Logged here are 18 crystals that contain cadmium with their density, formation energy and volume per atom, computed at the PBEsol level using VASP. The mean atomic mass given in the table is simply taken from the formula of each crystal.

| crystal | density (g/cm³) | formation energy (eV/atom) | mean atomic mass (u) | volume per atom (Å³) |
|---|---|---|---|---|
| CaCd2 (P6/mmm) | 5.9 | -0.34 | 88.3 | 24.819 |
| Zn3Cd2HgTe6 (P3m1) | 6.2 | -0.32 | 115.6 | 31.108 |
| BeCd2HgTe4 (Pmm2) | 6.4 | -0.28 | 118.1 | 30.825 |
| CdPbTe2 (Cm) | 7.9 | -0.31 | 143.7 | 30.031 |
| Cd5HgTeSe5 (Cm) | 6.1 | -0.46 | 107.1 | 29.300 |
| Cd2Hg2SeO3 (P4/mmm) | 9.5 | -0.44 | 94.1 | 16.383 |
| CdAg2Sn (Pm) | 9.5 | 0.00 | 111.7 | 19.479 |
| ZnCd2WN4 (Pc) | 7.8 | -0.14 | 66.3 | 14.053 |
| ZnCd3Se2S2 (Pm) | 5.2 | -0.60 | 78.1 | 24.922 |
| ZrTiCd2O6 (R3) | 6.1 | -2.39 | 46.0 | 12.464 |
| Cd3Pd (Cu3Au type) | 10.2 | -0.22 | 110.9 | 18.131 |
| Zn4CdO5 (R3m) | 6.0 | -1.36 | 45.4 | 12.626 |
| CdPb3Te4 (C2/m) | 8.1 | -0.34 | 155.6 | 31.762 |
| MgCd2O3 (Cm) | 5.6 | -1.56 | 49.5 | 14.734 |
| Cd2Hg2TeSe3 (Pm) | 6.8 | -0.34 | 123.8 | 30.021 |
| Cd2Hg2TeSeS2 (Amm2) | 6.6 | -0.33 | 112.1 | 28.200 |
| CdHg2Te2Se (Imm2) | 7.2 | -0.25 | 141.3 | 32.484 |
| Cd2SnO4 (Pbam) | 7.6 | -1.41 | 58.2 | 12.743 |

Taken across the table, the crystals with the larger volume per atom mostly show the higher mean atomic mass too. It does not hold for ZnCd3Se2S2 against Cd3Pd: volume per atom 24.922 Å³ against 18.131 Å³, but mean atomic mass 78.1 u against 110.9 u, so the mean atomic mass of ZnCd3Se2S2 is lower. Mean volume per atom: 30.466 Å³ for the 8 crystals that contain tellurium, 17.035 Å³ for all the others. The largest volume per atom in the table belongs to CdHg2Te2Se (32.484 Å³), and the smallest to ZrTiCd2O6 (12.464 Å³).